## Crystals of two elements: volume per atom and density

This table holds calculated values of volume per atom and density for 10 crystals of two elements. The calculations used PBE and were run in the unnamed code.

| crystal | volume per atom (Å³) | density (g/cm³) |
|---|---|---|
| PtC (CsCl type) | 11.07 | 15.53 |
| BiC (CsCl type) | 17.34 | 10.58 |
| Hf4Cl3 (I4/mmm) | 23.89 | 8.14 |
| In2S (antifluorite) | 31.03 | 4.67 |
| SnP5 (P6/mmm) | 27.08 | 2.80 |
| SiB4 (P3m1) | 9.48 | 2.50 |
| BeS (zinc blende) | 14.49 | 2.35 |
| Be2Cl3 (R-3c) | 21.64 | 1.91 |
| Mg8H (P-3m1) | 20.44 | 1.76 |
| Mg2Al (antifluorite) | 24.46 | 1.71 |

At the top of the density range stands PtC with 15.53 g/cm³. At the bottom stands Mg2Al with 1.71 g/cm³. Knowing the density of a crystal here says little about its volume per atom. To obtain density, divide the mean atomic mass by the volume per atom. When these are given in u and Å³, a factor of 1.6605 yields g/cm³.